The table lists the maximum atomic spin moments of 9 crystals that contain oxygen, calculated with r2SCAN in VASP. The crystal structures had been relaxed beforehand with a different method, PBE+U. The mean atomic mass is not a result of the calculations but follows from the formula. A calculated result does not prove that a crystal can be made. Some of the crystals in this set exist only on paper.

<table>
<tr><th>crystal</th><th>structure</th><th>mean atomic mass (u)</th><th>max. spin moment of an atom (μB)</th></tr>
<tr><td>NiAg3O3</td><td>P4_2/mnm</td><td>61</td><td>0.00</td></tr>
<tr><td>Tl2CoO4</td><td>Cmcm</td><td>76</td><td>2.66</td></tr>
<tr><td>Ba5V2Cr3O14</td><td>P3m1</td><td>49</td><td>2.71</td></tr>
<tr><td>Ca4Cr6WO16</td><td>C2</td><td>34</td><td>2.76</td></tr>
<tr><td>Mn6O11F</td><td>Amm2</td><td>29</td><td>3.40</td></tr>
<tr><td>Mn2FePb2O8</td><td>P2_1/m</td><td>54</td><td>3.56</td></tr>
<tr><td>FeNi6O8</td><td>R-3m</td><td>36</td><td>3.62</td></tr>
<tr><td>NaMn3Cr4O12</td><td>Im-3</td><td>29</td><td>3.82</td></tr>
<tr><td>CrSO3F</td><td>Pnma</td><td>25</td><td>4.37</td></tr>
</table>

- CrSO3F has the largest maximum atomic spin moment in the set, 4.37 μB, while NiAg3O3 has the smallest maximum atomic spin moment, 0.00 μB.
- Most crystals with a higher mean atomic mass show a smaller maximum atomic spin moment.
- An exception appears when Mn2FePb2O8 is compared with Ca4Cr6WO16. With a mean atomic mass of 54 u against 34 u, Mn2FePb2O8 has the higher mean atomic mass, while its maximum atomic spin moment (3.56 μB) is larger than that of Ca4Cr6WO16 (2.76 μB).
- FeNi6O8 and Mn6O11F also depart from the tendency. Although FeNi6O8 has the higher mean atomic mass of the two (36 u against 29 u), its maximum atomic spin moment of 3.62 μB is larger than the 3.40 μB found for Mn6O11F.